### Maximum gap near the Fermi level, change in volume per atom and maximum atomic spin moment of point defects in crystals that contain chlorine

What follows are the calculated maximum gap near the Fermi level, change in volume per atom and maximum atomic spin moment of 6 point defects in crystals that contain chlorine. The method was rev-vdW-DF2, and the program was VASP.

\begin{tabular}{lrrrrr}
\hline
crystal & crystal structure & defect & max. gap near the Fermi level (eV) & change in volume (\%) & max. spin moment of an atom (μB) \\
\hline
CrAlCl2O2 & Pmm2 & Mn-doped, cell of 24 atoms & 0.3 & 0.394 & 3.75 \\
CrInCl2O2 & Pmm2 & Sn-doped, cell of 24 atoms & 0.3 & 5.241 & 2.74 \\
Ag2ReCl6 & R-3 & 12.5\% Cd & 0.3 & 0.047 & 2.10 \\
BeCl2 & Ibam & 5\% Te & 3.8 & 3.813 & 0.45 \\
SnCl2 & Pnma & Ga-doped, cell of 24 atoms & 1.5 & -0.848 & 0.38 \\
ReNCl4 & I4 & W-doped, cell of 24 atoms & 0.9 & -0.116 & 0.24 \\
\hline
\end{tabular}

In most cases, the crystals with the larger maximum gap near the Fermi level show the smaller maximum atomic spin moment. The tendency does not hold for BeCl2 with 5% Te and W-doped ReNCl4. Of the two, BeCl2 with 5% Te has the larger maximum gap near the Fermi level, at 3.8 eV compared with 0.9 eV. But its maximum atomic spin moment of 0.45 μB is larger than the 0.24 μB of W-doped ReNCl4.